Calculated values of change in volume per atom and distance to the site's neighbours for 20 magnesium-doped crystals follow. Method: PBEsol. Program: Quantum ESPRESSO 7.5.

| crystal | crystal structure | defect | change in volume (%) | mean distance to neighbours (Å) |
|---|---|---|---|---|
| Ti3In | P6_3/mmc | Mg-doped, cell of 24 atoms | 0.055 | 2.917 |
| ScAu2 | I4/mmm | Mg-doped, cell of 27 atoms | -0.251 | 2.870 |
| Ti3Al | P6_3/mmc | Mg-doped, −2.25% biaxial strain in the (0001) plane, cell of 24 atoms | 0.503 | 2.839 |
| Au | bcc | Mg-doped, cell of 32 atoms | -0.087 | 2.792 |
| LiPd7 | Fm-3m | Mg-doped, cell of 32 atoms | 0.718 | 2.749 |
| ZnCd2Te2Se | Imm2 | Mg-doped, cell of 30 atoms | 1.052 | 2.700 |
| Rh | fcc | Mg-doped, cell of 27 atoms | 0.448 | 2.685 |
| ZnCu | R-3m | Mg-doped, cell of 32 atoms | 0.994 | 2.637 |
| AlNi | CsCl type | Mg-doped, cell of 32 atoms | 0.861 | 2.544 |
| YSc2N3 | I4/mmm | Mg-doped, cell of 30 atoms | 0.023 | 2.367 |
| YScAl2N4 | C2 | Mg-doped, cell of 32 atoms | -0.698 | 2.214 |
| WN | WC type | Mg-doped, cell of 36 atoms | -0.275 | 2.196 |
| LiTaO3 | R3c | Mg-doped, cell of 40 atoms | 1.151 | 2.118 |
| InFe3O6 | R3 | Mg-doped, cell of 40 atoms | -1.894 | 2.115 |
| InN | wurtzite | Mg-doped, cell of 36 atoms | -0.912 | 2.104 |
| Ga2InN3 | Cmc2_1 | Mg-doped, cell of 24 atoms | -1.378 | 2.084 |
| Ga2O3 | R-3c | Mg-doped, cell of 40 atoms | 0.502 | 2.067 |
| CsCdF3 | cubic perovskite | Mg-doped, cell of 35 atoms | -3.191 | 2.049 |
| NaLi2F3 | P2_1/m | Mg-doped, cell of 24 atoms | 8.666 | 2.006 |
| LaAlO3 | Cmcm | Mg-doped, cell of 30 atoms | 0.361 | 1.940 |

The largest change in volume per atom belongs to Mg-doped NaLi2F3 (8.666 %), the smallest change in volume per atom to Mg-doped CsCdF3 (-3.191 %). In this table, the distance to the site's neighbours does not follow the change in volume per atom in any clear way. The change in volume per atom of Mg-doped Ti3Al (0.503 %) nearly matches that of Mg-doped Ga2O3 (0.502 %), while the distance to the site's neighbours differs clearly, 2.839 Å against 2.067 Å.